**Calculated outward shift of the neighbours, maximum shift of a host atom and defect formation energy of point defects in crystals that contain indium**

Calculations with LDA in VASP were carried out for 9 point defects in crystals that contain indium. The resulting outward shift of the neighbours, maximum shift of a host atom and defect formation energy are summarized in the table.

```
crystal	crystal structure	defect	mean outward shift of neighbours (Å)	max. shift of a host atom (Å)	defect formation energy (eV)
ScInCu2O4	P-3m1	O vacancy (site 2 of 2), cell of 31 atoms	-0.3	0.3	4.5
AlGaIn4As6	Cm	In vacancy (site 1 of 4), cell of 35 atoms	-0.4	0.5	3.2
YAl2In2N5	R3m	N vacancy (next to 6 In), cell of 39 atoms	0.0	0.0	2.0
In2Pt10AsP	Pmmm	As-on-In antisite, cell of 28 atoms	0.0	0.0	1.9
Ga2InSbAs2	P3m1	Ga-on-In antisite, cell of 24 atoms	-0.1	0.1	-0.2
AlInO3	R32	Al-on-In antisite, cell of 40 atoms	-0.2	0.2	-3.6
Ga2InAs3	Imm2	As vacancy (next to 2 Ga and 2 In), cell of 29 atoms	-0.3	0.6	2.4
AlInSbN	R3m	Al-on-Sb antisite, cell of 28 atoms	-0.2	0.6	0.4
AlGa4InN6	Cm	Ga vacancy (site 2 of 4), cell of 35 atoms	0.2	0.2	8.1
```

The largest outward shift of the neighbours in the table is found for the Ga vacancy in AlGa4InN6 (0.2 Å), and the smallest outward shift of the neighbours for the In vacancy in AlGaIn4As6 (-0.4 Å). Across the table, a larger outward shift of the neighbours mostly coincides with a smaller maximum shift of a host atom. The tendency does not hold for the Al-on-Sb antisite in AlInSbN and the O vacancy in ScInCu2O4. With an outward shift of the neighbours of -0.2 Å, the Al-on-Sb antisite in AlInSbN exceeds the O vacancy in ScInCu2O4 (-0.3 Å), but its maximum shift of a host atom, 0.6 Å, is larger than that of the O vacancy in ScInCu2O4, 0.3 Å. The energies reported are those of neutral defects, for which atoms are exchanged with the pure elements.